### Crystals of space group P6/mmm: calculated density and volume per atom

The table lists the density and volume per atom of 17 crystals of space group P6/mmm, which we calculate with PBE in VASP. We add the mean atomic mass from the formula. It is not a result of the calculations.

| crystal | density (g/cm³) | volume per atom (Å³) | mean atomic mass (u) |
|---|---|---|---|
| Li2HgI4 | 3.59 | 47.66 | 103.2 |
| Mg7Se | 1.20 | 43.26 | 31.1 |
| ZnCd3Se2S2 | 5.17 | 25.10 | 78.1 |
| InAs | 6.79 | 23.20 | 94.9 |
| Zr2TiS4 | 3.88 | 21.93 | 51.2 |
| Al3Pd | 3.71 | 20.94 | 46.8 |
| AgW | 12.56 | 19.28 | 145.9 |
| AlClF2 | 2.26 | 18.47 | 25.1 |
| TiSnS4 | 4.49 | 18.19 | 49.1 |
| HfTi2Ge3 | 7.61 | 17.89 | 82.0 |
| Ru2Si2N | 6.07 | 14.91 | 54.5 |
| Rh2Ir | 15.21 | 14.49 | 132.7 |
| LiRu2 | 8.35 | 13.86 | 69.7 |
| CuRu2 | 10.68 | 13.77 | 88.6 |
| SiB2 | 3.03 | 9.08 | 16.6 |
| RuB4 | 5.40 | 8.88 | 28.9 |
| FeB2 | 5.92 | 7.24 | 25.8 |

The density ranges from 1.20 g/cm³ for Mg7Se to 15.21 g/cm³ for Rh2Ir. We see density and mean atomic mass move together in most rows: a crystal with a higher density usually has a higher mean atomic mass. Ru2Si2N and Li2HgI4 go against this tendency. The density of Ru2Si2N is higher (6.07 g/cm³ against 3.59 g/cm³), yet its mean atomic mass is lower (54.5 u against 103.2 u). For Li2HgI4 the mean atomic mass is higher than for Ru2Si2N, yet the density is lower. This follows from the volume per atom, 47.66 Å³ against 14.91 Å³.